This brief records the layer spacing and minimum direct gap calculated for 6 sheets that contain nitrogen. All values came from rev-vdW-DF2 calculations run in Quantum ESPRESSO 7.5.

| crystal | form | layer spacing (Å) | minimum direct gap (eV) |
|---|---|---|---|
| Ge2NCl | 2 layers | 10.13 | 1.154 |
| Ge2IN | 2 layers | 9.64 | 0.993 |
| ZrNCl | 2 layers | 9.24 | 2.111 |
| SnH4N2F2 | 2 layers | 4.91 | 3.286 |
| MoSiH4N2 | 2 layers | 4.59 | 1.974 |
| BN | parallel, N over N | 3.58 | 4.080 |

- BN had the largest minimum direct gap, at 4.080 eV, and Ge2IN the smallest, at 0.993 eV.
- The minimum direct gap mostly fell as the layer spacing rose across the table.
- Ge2NCl (layer spacing 10.13 Å, minimum direct gap 1.154 eV) and Ge2IN (layer spacing 9.64 Å, minimum direct gap 0.993 eV) did not fit: the crystal with the larger layer spacing had the larger minimum direct gap.